Calculated minimum direct gap and electron affinity for films with (11-20) faces that contain oxygen

The table gives minimum direct gap and electron affinity for 15 films with (11-20) faces that contain oxygen, calculated with PBE in Quantum ESPRESSO.

```
crystal,crystal structure,film,minimum direct gap (eV),electron affinity (eV)
TeO3(11-20),R-3c,7.6 Å,0.4,8.141
CsKO(11-20),–,"8 Å, K at the surface",0.5,1.435
Cs2O(11-20),R-3m,10.7 Å,0.6,1.558
Cu3AuSO(11-20),R3m,9.8 Å,0.8,4.373
AlInO3(11-20),R3m,9.8 Å,1.4,4.437
InGaZnO4(11-20),R3m,6.7 Å,1.6,4.815
BaSrO2(11-20),R-3m,7.6 Å,1.7,1.257
ZnBeO2(11-20),P3m1,8.9 Å,2.4,3.544
Y2Al2SeO5(11-20),–,"11 Å, Se at the surface",2.8,4.208
LuYO3(11-20),P-3m1,7.2 Å,2.8,1.746
Li2TaNbO6(11-20),R-3,7.8 Å,2.8,4.163
PbAs2O6(11-20),P-31m,10.0 Å,2.8,4.451
Na2TaNbO6(11-20),R-3,11.1 Å,2.9,3.596
MgSiO3(11-20),R3c,7.3 Å,3.7,3.041
LaLu2AlO6(11-20),–,"8 Å, Al at the surface",3.8,2.919
```

The table shows no clear tendency connecting minimum direct gap with electron affinity. LaLu2AlO6(11-20) has the largest minimum direct gap in the table, 3.8 eV. The smallest belongs to TeO3(11-20), with 0.4 eV.